The entries in the table are the formation energy, volume per atom and density of 18 crystals that contain selenium, computed with PBE+D3(BJ) in the unnamed plane-wave code. The mean atomic mass is simply obtained from the formula, whereas the other values come from the calculations.

\begin{tabular}{lrrrrr}
\hline
crystal & structure & formation energy (eV/atom) & volume per atom (Å³) & density (g/cm³) & mean atomic mass (u) \\
\hline
Nb3MoSeS7 & P3m1 & -1.075 & 18.71 & 5.014 & 56.5 \\
Ti4Te3SeS4 & P3m1 & -1.139 & 21.23 & 5.093 & 65.1 \\
As2Se2S & C2/m & -0.143 & 22.06 & 5.115 & 68.0 \\
Na2Ga2TeSe3 & R3m & -0.137 & 26.57 & 4.296 & 68.7 \\
Ga4TeSe2S & P3m1 & -0.505 & 25.02 & 4.949 & 74.6 \\
MoSe3 & P4/ncc & -0.122 & 27.14 & 5.091 & 83.2 \\
V2W2Se7S & P3m1 & -0.674 & 19.20 & 7.600 & 87.9 \\
Ga12Te9SeS2 & P31m & -0.363 & 28.09 & 5.242 & 88.7 \\
ZrTiTe2Se2 & Pm & -1.004 & 24.73 & 6.180 & 92.0 \\
Hf4TiSe8S2 & P3m1 & -1.347 & 23.02 & 7.011 & 97.2 \\
Hf2TiSe6 & P-3m1 & -1.241 & 23.02 & 7.043 & 97.6 \\
ReSeS & P3m1 & -0.258 & 17.78 & 9.256 & 99.1 \\
NbMoTe2Se2 & P-6m2 & -0.494 & 22.43 & 7.427 & 100.3 \\
LaBiSe2O & P4/nmm & -1.764 & 24.69 & 7.018 & 104.4 \\
BiAsSe2 & P3m1 & -0.188 & 25.47 & 7.200 & 110.5 \\
ZrHfTe2Se2 & C2/m & -1.081 & 26.70 & 7.078 & 113.8 \\
Ga2Tl2TeSe3 & R3m & -0.247 & 28.34 & 6.684 & 114.1 \\
Hg3AsSe3SI & P6\_3mc & -0.235 & 27.78 & 7.123 & 119.2 \\
\hline
\end{tabular}

Of the crystals listed, ReSeS has the highest density, 9.256 g/cm³, and Na2Ga2TeSe3 the lowest, 4.296 g/cm³. On the whole, the mean atomic mass is higher where the density is higher.

An exception is found in V2W2Se7S and Ga2Tl2TeSe3, where the crystal with the higher density, V2W2Se7S (7.600 g/cm³ against 6.684 g/cm³), has the lower mean atomic mass, 87.9 u against 114.1 u. For Ga2Tl2TeSe3 the mean atomic mass is the larger, yet its density is the lower. This follows from the room its atoms occupy, with a volume per atom of 28.34 Å³ compared with 19.20 Å³ for V2W2Se7S. Dividing mass by volume, the larger volume outweighs the larger mass. Among the entries, 4 crystals contain gallium. Their density averages 5.293 g/cm³, while the others average 6.661 g/cm³.